## Electron affinity and minimum direct gap of films with (11-20) faces that contain nitrogen

This table presents the electron affinity and minimum direct gap of 9 films with (11-20) faces that contain nitrogen. The values were computed with PBEsol using VASP 6.6.1.

| crystal | crystal structure | film | electron affinity (eV) | minimum direct gap (eV) |
|---|---|---|---|---|
| Sc2AlGaN4(11-20) | P3m1 | 8.3 Å | 2.32 | 2.1 |
| Cd3Ge5Pb2N10(11-20) | – | 8 Å, Pb at the surface | 4.16 | 0.5 |
| Ga2In2SbAsN2(11-20) | – | 7 Å, Sb at the surface | 4.24 | 0.4 |
| MgZnNF(11-20) | P-6m2 | 7.0 Å | 3.18 | 1.6 |
| ScAlN2(11-20) | P3m1 | 8.3 Å | 2.17 | 2.2 |
| Ga3AlN4(11-20) | P3m1 | 7.9 Å | 3.89 | 1.9 |
| Al2PN(11-20) | R3m | 6.9 Å | 3.95 | 1.3 |
| CdGeN2(11-20) | P3m1 | 6.6 Å | 4.98 | 0.3 |
| Ca2IN(11-20) | R-3m | 3.8 Å | 1.95 | 1.4 |

As a rule, those crystals whose minimum direct gap is larger have an electron affinity that is smaller. Not every crystal fits. Sc2AlGaN4(11-20) has a larger minimum direct gap than Ca2IN(11-20) (2.1 eV against 1.4 eV), but a larger electron affinity (2.32 eV against 1.95 eV). For the 4 crystals that contain aluminium, the minimum direct gap averages 1.9 eV. The other crystals have a mean value of 0.8 eV.